Table of density of states near the Fermi level and Fermi velocity for crystals of two elements

Calculated density of states near the Fermi level and Fermi velocity of 8 crystals of two elements. Method MS2, program VASP. Geometries come from a relaxation with r2SCAN. Mean atomic mass comes from the formula alone.

| crystal | DOS within 0.2 eV of the Fermi level (states/eV per atom) | mean Fermi velocity (×10⁵ m/s) | mean atomic mass (u) |
|---|---|---|---|
| CoSi (Pmmn) | 0.3 | 4.321 | 43.5 |
| NbN (NiAs type) | 0.2 | 4.365 | 53.5 |
| NaSb (zinc blende) | 1.9 | 3.081 | 72.4 |
| FeTe (NiAs type) | 1.0 | 2.954 | 91.7 |
| Rh2Ru (Immm) | 0.9 | 5.084 | 102.3 |
| PdRh2 (Immm) | 1.6 | 3.265 | 104.1 |
| TiPt (P4/nmm) | 1.0 | 3.401 | 121.5 |
| W2Mo (Immm) | 0.7 | 6.741 | 154.5 |

Crystals with a higher density of states near the Fermi level mostly have a lower Fermi velocity. For Rh2Ru the density of states near the Fermi level is higher than for CoSi (0.9 states/eV per atom, 0.3 states/eV per atom), but the Fermi velocity is higher (5.084 ×10⁵ m/s, 4.321 ×10⁵ m/s). Of all entries, W2Mo has the highest Fermi velocity and FeTe the lowest Fermi velocity, with 6.741 ×10⁵ m/s and 2.954 ×10⁵ m/s.